**Calculated Young's modulus and entropy at 298 K for crystals that contain mercury**

For 12 crystals that contain mercury, the Young's modulus and entropy at 298 K were obtained from PET-OMAD-S calculations carried out in UPET, and the results are compiled below.

\begin{tabular}{lrr}
\hline
crystal & Young's modulus (GPa) & entropy at 298 K (J/(K·mol of atoms)) \\
\hline
Cd2HgS3 (Imm2) & 44.1 & 39.0 \\
CdHgS2 (P-4m2) & 43.5 & 40.3 \\
BeHgS2 (R3m) & 78.7 & 29.9 \\
Rb2HgO2 (I4/mmm) & 32.2 & 40.0 \\
ZnHgS2 (P3m1) & 59.5 & 37.0 \\
Na2HgO2 (I4/mmm) & 69.6 & 29.6 \\
HgAs2O6 (P-31m) & 114.9 & 19.1 \\
Cs2HgSnTe4 (I-42m) & 21.6 & 52.7 \\
K4HgP2 (R-3m) & 20.7 & 44.1 \\
BeHgS2 (P-4m2) & 82.8 & 28.9 \\
CaHg (CsCl type) & 55.8 & 48.3 \\
Cu2HgI4 (P-42m) & 24.2 & 51.1 \\
\hline
\end{tabular}

In most cases, the entropy at 298 K is lower where the Young's modulus is higher. One counterexample is found in CaHg, whose Young's modulus is higher than that of Rb2HgO2 (55.8 GPa against 32.2 GPa) while its entropy at 298 K is higher (48.3 J/(K·mol of atoms) against 40.0 J/(K·mol of atoms)).